## Crystals of space group Amm2 that contain phosphorus: band gaps

Below are the band gaps of 16 crystals of space group Amm2 that contain phosphorus. The values come from HSE06 calculations done in VASP, not from measurement. Before these calculations, the structures had been relaxed with r2SCAN. Keep in mind that the mean atomic mass comes from the formula alone, not from the calculations.

| crystal | mean atomic mass (u) | band gap (eV) |
|---|---|---|
| B4SbP3 | 32.2 | 1.06 |
| Li6SbPTe8 | 75.9 | 0.38 |
| AlIn3Sb2P2 | 84.6 | 0.70 |
| Al4AsP3 | 34.5 | 2.06 |
| Na6SbPTe8 | 82.0 | 0.44 |
| Al2Ga2SbP3 | 51.0 | 0.92 |
| In8As5P3 | 86.6 | 0.72 |
| Al8Sb6AsP | 65.8 | 1.39 |
| Al4SbP3 | 40.3 | 0.99 |
| AlIn3SbP3 | 73.3 | 1.04 |
| Al2GaInP4 | 45.3 | 2.16 |
| CdSnP2 | 73.3 | 0.00 |
| B4AsP3 | 26.4 | 1.84 |
| AlGa2InP4 | 50.6 | 1.90 |
| Li5PS4Cl2 | 22.1 | 3.96 |
| Al2B2AsP3 | 30.4 | 1.21 |

- In most cases, the crystal with the higher mean atomic mass has the smaller band gap.
- Against the tendency, the band gap of In8As5P3 is larger than that of CdSnP2 (0.72 eV against 0.00 eV), even though In8As5P3 has the higher mean atomic mass (86.6 u against 73.3 u).
- The band gap ranges from 0.00 eV for CdSnP2 to 3.96 eV for Li5PS4Cl2.
- The mean band gap is 0.86 eV among the 8 crystals that contain antimony and 1.73 eV among all others.